## How films that contain barium compare in density of states near the Fermi level and mean nearest-neighbour distance

The table below lists the density of states near the Fermi level and mean nearest-neighbour distance of 12 films that contain barium, all calculated with PBEsol in VASP.

| crystal | crystal structure | film | DOS within 0.2 eV of the Fermi level (states/eV per atom) | mean nearest-neighbour distance (Å) |
|---|---|---|---|---|
| BaFe2AsP(100) | I4mm | 3.8 Å | 0.781 | 2.4196 |
| BaPdAs(11-20) | P-6m2 | 8.6 Å | 0.780 | 2.7120 |
| BaSi2(11-20) | P6/mmm | 12.3 Å | 0.380 | 2.7142 |
| BaNa2Zn6Sn6(100) | – | 7 Å, Na at the surface | 0.415 | 2.8390 |
| BaSn(100) | Cmcm | 10.7 Å | 0.961 | 3.2170 |
| Ba4Mg7Cd(10-10) | – | 11 Å, Cd at the surface | 0.932 | 3.2586 |
| Ba4NaMg7(10-10) | – | 11 Å, Na at the surface | 1.017 | 3.3195 |
| BaMg2(10-10) | P6_3/mmc | 17.0 Å | 0.910 | 3.3207 |
| Ba2Bi(100) | I4/mmm | 7.8 Å | 0.855 | 3.5342 |
| BaSrLa2(11-20) | – | 8 Å, Ba at the surface | 1.865 | 3.5864 |
| RaBa2(110) | – | 11 Å, Ba at the surface | 1.127 | 4.2632 |
| CsRb3Ba2(010) | – | 13 Å, Ba at the surface | 1.582 | 4.6897 |

The density of states near the Fermi level generally follows the mean nearest-neighbour distance. Crystals with a larger mean nearest-neighbour distance mostly show a higher density of states near the Fermi level, even if not all of them do. The trend does not hold for Ba2Bi(100) and BaSn(100). With 3.5342 Å against 3.2170 Å, Ba2Bi(100) is the one whose mean nearest-neighbour distance is larger, but its density of states near the Fermi level is lower (0.855 states/eV per atom against 0.961 states/eV per atom). BaSrLa2(11-20) has the highest density of states near the Fermi level in the table, at 1.865 states/eV per atom, and BaSi2(11-20) the lowest, at 0.380 states/eV per atom.